The following table gives formation energy and maximum atomic spin moment for 14 crystals of space group R-3m, as calculated by the unnamed code at the PBE level.

| crystal | formation energy (eV/atom) | max. spin moment of an atom (μB) |
|---|---|---|
| Ni3Ru | 0.1125 | 0.6 |
| Ni3Pt | 0.0238 | 0.8 |
| MnAl2B6 | -0.1064 | 0.9 |
| Co3Cu3Sn2 | 0.1304 | 1.5 |
| Rb4CrPtF12 | -2.4601 | 1.6 |
| Al2FeB6 | -0.0709 | 1.8 |
| Mn3SnN | -0.1856 | 2.3 |
| Li2Mn3CdO8 | -1.7364 | 2.5 |
| CaLi2Mn3O8 | -2.0406 | 2.5 |
| FeNi | 0.0050 | 2.6 |
| Fe4Ni3 | 0.0293 | 2.6 |
| Mn2GaTlCo4 | 0.0798 | 2.8 |
| FePd4 | -0.0393 | 3.1 |
| GdTaP2Cl2 | -0.6181 | 6.9 |

Formation energy ranges from -2.4601 eV/atom for Rb4CrPtF12 to 0.1304 eV/atom for Co3Cu3Sn2. No clear dependence of maximum atomic spin moment on formation energy is apparent in these data.